Runs in VASP with OFR2 gave the mean nearest-neighbour distance and formation energy of the 11 crystals of space group Fm-3m listed in the table.

```
crystal    mean nearest-neighbour distance (Å)  formation energy (eV/atom)
Ba2TaAlO6                                2.138                      -3.153
AlIr7                                    2.708                      -0.227
Sr2NbAlO6                                2.083                      -3.135
Sr2TaAlO6                                2.084                      -3.190
AlRu7                                    2.672                       0.032
AlPt7                                    2.762                      -0.337
AlRh7                                    2.673                      -0.264
In3Au                                    3.107                       0.014
InAu3                                    2.867                      -0.096
Ba2TiNbO6                                2.176                      -3.173
Sr2VAlO6                                 2.044                      -2.978
```

At the top of the range for formation energy stood AlRu7 with 0.032 eV/atom, and at the bottom stood Sr2TaAlO6 with -3.190 eV/atom. In most cases, a crystal with a higher formation energy also showed a larger mean nearest-neighbour distance. AlRu7 and AlPt7 were one exception. Although AlRu7 had the higher formation energy (0.032 eV/atom, against -0.337 eV/atom for AlPt7), its mean nearest-neighbour distance of 2.672 Å was smaller than the 2.762 Å of AlPt7. The comparison of Sr2VAlO6 with Ba2TiNbO6 likewise gave an exception. With -2.978 eV/atom, Sr2VAlO6 had the higher formation energy (-3.173 eV/atom for Ba2TiNbO6), but its mean nearest-neighbour distance (2.044 Å) was smaller than that of Ba2TiNbO6 (2.176 Å). The mean formation energy was -3.126 eV/atom among the 5 crystals that contain oxygen and -0.146 eV/atom among the rest.

Not all of these crystals have necessarily been made. Some exist only on paper, and the calculations did not decide the question.